We consider 12 crystals of space group P4/mmm. Their formation energies were calculated with VASP at the PBEsol level and are listed below. The column with the mean atomic mass requires no calculation, since it is determined by the formula alone.

| crystal | formation energy (eV/atom) | mean atomic mass (u) |
|---|---|---|
| AlMo3 | 0.020 | 79 |
| InAu2Bi3 | 0.051 | 189 |
| LiGaTe2 | -0.295 | 83 |
| SrSc2TiO6 | -2.631 | 32 |
| SrZrSO2 | -2.759 | 49 |
| Ag6AsP | 0.114 | 94 |
| AgInTe2 | -0.150 | 119 |
| Rb2IBr | -1.734 | 94 |
| Y2Ga8Co | -0.539 | 72 |
| NbRu2PbO6 | -0.941 | 60 |
| Ti2NbAl12Mo | -0.390 | 38 |
| NiAg3 | 0.136 | 96 |

The formation energy ranges from -2.759 eV/atom for SrZrSO2 to 0.136 eV/atom for NiAg3. As the mean atomic mass increases, the formation energy mostly increases too. An exception is Rb2IBr. Its mean atomic mass of 94 u exceeds the 38 u of Ti2NbAl12Mo, but its formation energy, -1.734 eV/atom, is lower than that of Ti2NbAl12Mo, -0.390 eV/atom. The 3 crystals that contain oxygen have a mean formation energy of -2.110 eV/atom, while the others have one of -0.310 eV/atom.